Each of the 14 crystals of four elements in the table has been treated with PBEsol in VASP, and the mean nearest-neighbour distance and bulk modulus given there are the results of these calculations.

```
crystal      structure  mean nearest-neighbour distance (Å)  bulk modulus (GPa)
AlGaIn2Sb4          Cm                                2.699                46.1
CaCdAsCl         P-6m2                                2.679                42.1
GaIn2Sb2As       I-4m2                                2.661                49.3
Al5CuRuW        P4/mmm                                2.616               163.6
Cd6TeSeS4         P3m1                                2.556                55.2
ZnCdHgSe3         P3m1                                2.546                54.6
Ga2In2SbAs3         Cm                                2.531                56.2
Bi4TeSeO4         Cmmm                                2.527                83.3
KNa5Au2O2       I4/mmm                                2.503                31.6
Mg2Cd2HgS5         R3m                                2.485                59.8
MnCr3AlGa         P4mm                                2.418               205.5
AlGa2BP4         P-42m                                2.155                99.5
MgZn2CdO4           Cm                                1.994               124.4
LuScGa2O6        P-3m1                                1.979               191.6
```

The highest bulk modulus in the table, 205.5 GPa, belongs to MnCr3AlGa, whereas KNa5Au2O2 has the lowest, 31.6 GPa. Broadly speaking, mean nearest-neighbour distance and bulk modulus move in opposite directions: the crystals whose mean nearest-neighbour distance is larger mostly show a lower bulk modulus.

The tendency is not without exceptions. Thus Al5CuRuW has a larger mean nearest-neighbour distance than KNa5Au2O2 (2.616 Å against 2.503 Å), yet its bulk modulus is higher: 163.6 GPa compared with 31.6 GPa. Splitting the table, one finds a mean bulk modulus of 128.7 GPa among the 4 crystals that contain aluminium and of 74.8 GPa among the others.